Computed density of states near the Fermi level, volume per atom and formation energy of crystals that contain titanium

Using PBEsol in Quantum ESPRESSO, we calculated the density of states near the Fermi level, volume per atom and formation energy of 12 crystals that contain titanium, which the table below summarizes. Unlike the other columns, the mean atomic mass is derived from the formula rather than calculated. Whether each of these crystals can be synthesised is not established by such calculations. Some of them exist only on paper.

```json
[
  {"crystal": "TiNbSi4 (F222)", "DOS within 0.2 eV of the Fermi level (states/eV per atom)": 0.3, "volume per atom (Å³)": 14.091, "mean atomic mass (u)": 42, "formation energy (eV/atom)": -0.668},
  {"crystal": "TiTaSi2Ge2 (F222)", "DOS within 0.2 eV of the Fermi level (states/eV per atom)": 0.3, "volume per atom (Å³)": 14.840, "mean atomic mass (u)": 72, "formation energy (eV/atom)": -0.503},
  {"crystal": "TiWO4 (I-4m2)", "DOS within 0.2 eV of the Fermi level (states/eV per atom)": 0.3, "volume per atom (Å³)": 10.811, "mean atomic mass (u)": 49, "formation energy (eV/atom)": -2.480},
  {"crystal": "Hf2TiN3 (Immm)", "DOS within 0.2 eV of the Fermi level (states/eV per atom)": 0.4, "volume per atom (Å³)": 10.777, "mean atomic mass (u)": 74, "formation energy (eV/atom)": -1.939},
  {"crystal": "Ti4AlGeC2 (P-6m2)", "DOS within 0.2 eV of the Fermi level (states/eV per atom)": 0.4, "volume per atom (Å³)": 13.305, "mean atomic mass (u)": 39, "formation energy (eV/atom)": -0.843},
  {"crystal": "TiNiSi2 (P4/mmm)", "DOS within 0.2 eV of the Fermi level (states/eV per atom)": 0.5, "volume per atom (Å³)": 12.442, "mean atomic mass (u)": 41, "formation energy (eV/atom)": -0.594},
  {"crystal": "ZrTiMoN3 (I4mm)", "DOS within 0.2 eV of the Fermi level (states/eV per atom)": 0.5, "volume per atom (Å³)": 10.380, "mean atomic mass (u)": 46, "formation energy (eV/atom)": -1.383},
  {"crystal": "Ti2NbVSi4 (Pmmm)", "DOS within 0.2 eV of the Fermi level (states/eV per atom)": 0.6, "volume per atom (Å³)": 14.104, "mean atomic mass (u)": 44, "formation energy (eV/atom)": -0.513},
  {"crystal": "TiNi4W (C2/m)", "DOS within 0.2 eV of the Fermi level (states/eV per atom)": 0.6, "volume per atom (Å³)": 11.937, "mean atomic mass (u)": 78, "formation energy (eV/atom)": -0.272},
  {"crystal": "Ti2TaAl3 (Pmmm)", "DOS within 0.2 eV of the Fermi level (states/eV per atom)": 0.6, "volume per atom (Å³)": 15.924, "mean atomic mass (u)": 60, "formation energy (eV/atom)": -0.361},
  {"crystal": "Ti2Mo2CN (Cmmm)", "DOS within 0.2 eV of the Fermi level (states/eV per atom)": 0.7, "volume per atom (Å³)": 12.231, "mean atomic mass (u)": 52, "formation energy (eV/atom)": -0.775},
  {"crystal": "ZrTiMoC (P6_3mc)", "DOS within 0.2 eV of the Fermi level (states/eV per atom)": 1.1, "volume per atom (Å³)": 14.894, "mean atomic mass (u)": 62, "formation energy (eV/atom)": -0.302}
]
```

The largest volume per atom in the set belongs to Ti2TaAl3, at 15.924 Å³, while ZrTiMoN3 has the smallest volume per atom, at 10.380 Å³. Where the volume per atom is larger, the formation energy is usually higher too.

The trend does not hold for TiNbSi4 and TiNi4W. Although the volume per atom of TiNbSi4 is larger (14.091 Å³ compared with 11.937 Å³), its formation energy is lower, at -0.668 eV/atom against -0.272 eV/atom. A second exception is found for TiWO4 and ZrTiMoN3. TiWO4 has the larger volume per atom of the two (10.811 Å³ against 10.380 Å³), yet its formation energy is lower than that of ZrTiMoN3 (-2.480 eV/atom against -1.383 eV/atom). Separating the 3 crystals that contain nitrogen from the rest gives a mean volume per atom of 11.129 Å³ for this group and 13.594 Å³ for the remainder.